# Exercise on films that contain nitrogen: density of states near the Fermi level, work function and surface energy

We start from 9 films that contain nitrogen. For each of them the table gives the density of states near the Fermi level, work function and surface energy, calculated at the PBE level with CP2K.

<table>
<tr><th>crystal</th><th>crystal structure</th><th>film</th><th>DOS within 0.2 eV of the Fermi level (states/eV per atom)</th><th>work function (eV)</th><th>surface energy (J/m²)</th></tr>
<tr><td>Hf2NbN3(10-10)</td><td>P-3m1</td><td>5.5 Å</td><td>0.69</td><td>4.237</td><td>2.48</td></tr>
<tr><td>WMo3N2(010)</td><td>Imm2</td><td>8.5 Å</td><td>0.64</td><td>3.682</td><td>2.04</td></tr>
<tr><td>Ti4NbN5(100)</td><td>I4/m</td><td>6.8 Å</td><td>0.49</td><td>2.968</td><td>1.78</td></tr>
<tr><td>LaNiBN(100)</td><td>P4/nmm</td><td>5.6 Å</td><td>0.48</td><td>2.940</td><td>1.56</td></tr>
<tr><td>ZrTi2N3(010)</td><td>Immm</td><td>8.8 Å</td><td>0.48</td><td>2.646</td><td>1.29</td></tr>
<tr><td>TaW2CN2(010)</td><td>Amm2</td><td>8.8 Å</td><td>0.42</td><td>4.628</td><td>2.48</td></tr>
<tr><td>NbN(11-20)</td><td>WC type</td><td>13.3 Å</td><td>0.39</td><td>4.111</td><td>2.92</td></tr>
<tr><td>ZrHfCN(11-20)</td><td>R3m</td><td>8.2 Å</td><td>0.27</td><td>3.203</td><td>3.12</td></tr>
<tr><td>Zr2HfCN2(110)</td><td>I4mm</td><td>6.9 Å</td><td>0.24</td><td>2.795</td><td>1.53</td></tr>
</table>

The work function is largest for TaW2CN2(010), at 4.628 eV, and smallest for ZrTi2N3(010), at 2.646 eV. Crystals with a higher surface energy mostly have a larger work function as well, although this is a tendency rather than a strict rule. ZrHfCN(11-20) and Hf2NbN3(10-10) go against this. The surface energy is higher for ZrHfCN(11-20) (3.12 J/m²) than for Hf2NbN3(10-10) (2.48 J/m²), whereas the work function of ZrHfCN(11-20), 3.203 eV, is smaller than that of Hf2NbN3(10-10), 4.237 eV.